For 11 crystals that contain tungsten, the Debye temperature, formation energy and longitudinal speed of sound were calculated with PET-OMat-S. The calculations were done in UPET. The table shows the results.

| crystal | elastic Debye temperature (K) | formation energy (eV/atom) | longitudinal speed of sound (km/s) |
|---|---|---|---|
| Co7W (Fm-3m) | 455 | 0.0657 | 5.458 |
| TiTaW2 (P4mm) | 259 | -0.0187 | 4.308 |
| NbCo4W (F-43m) | 457 | -0.0560 | 5.764 |
| Nb2PtIrW4 (Pm) | 332 | -0.1329 | 4.930 |
| NbPdW2Si5 (Cm) | 392 | -0.2473 | 5.602 |
| TaV2WC4 (C2/m) | 620 | -0.3376 | 7.008 |
| ZrW3N4 (C2/m) | 378 | -0.3882 | 5.500 |
| ZrVWC2 (R3m) | 503 | -0.4095 | 6.293 |
| Cr4WMo3N8 (P-3m1) | 717 | -0.4898 | 7.641 |
| V2CrWN2 (P4mm) | 557 | -0.6653 | 6.861 |
| Zr2WSi2 (P4/mbm) | 478 | -0.7409 | 6.223 |

The highest formation energy in the table belongs to Co7W (0.0657 eV/atom). The lowest formation energy belongs to Zr2WSi2 (-0.7409 eV/atom). Most crystals with a higher longitudinal speed of sound show a lower formation energy. This does not have to hold for every pair. Comparing TaV2WC4 and Zr2WSi2 shows an exception. The longitudinal speed of sound is higher for TaV2WC4 (7.008 km/s) than for Zr2WSi2 (6.223 km/s). The formation energy, however, is higher for TaV2WC4 (-0.3376 eV/atom) than for Zr2WSi2 (-0.7409 eV/atom).